Results for crystals with the Heusler structure that contain lead: maximum zone-centre phonon frequency without LO shift, minimum optical phonon frequency, mean nearest-neighbour distance and Fermi velocity

For 6 crystals with the Heusler structure that contain lead, the maximum zone-centre phonon frequency without LO shift, minimum optical phonon frequency, mean nearest-neighbour distance and Fermi velocity were computed at the PBE level in VASP and are listed here.

```
crystal  max. phonon at Γ, no LO shift (cm⁻¹)  min. optical phonon at Γ (cm⁻¹)  mean nearest-neighbour distance (Å)  mean Fermi velocity (×10⁵ m/s)
ScAuPb2                                122.56                               43                                 3.18                           4.603
AgAuPb2                                 67.74                               49                                 3.17                           8.559
LiAg2Pb                                233.12                               73                                 2.98                           9.725
Li2MgPb                                306.00                              126                                 2.96                           8.463
FeRu2Pb                                179.52                              160                                 2.73                           3.820
VCo2Pb                                 190.13                              168                                 2.65                           1.451
```

The order of the crystals by mean nearest-neighbour distance was the exact reverse of their order by minimum optical phonon frequency. With almost equal mean nearest-neighbour distances (2.98 Å and 2.96 Å), LiAg2Pb and Li2MgPb still came out with clearly different minimum optical phonon frequencies, 73 cm⁻¹ and 126 cm⁻¹. Of the crystals in the table, ScAuPb2 had the largest mean nearest-neighbour distance (3.18 Å) and VCo2Pb the smallest mean nearest-neighbour distance (2.65 Å).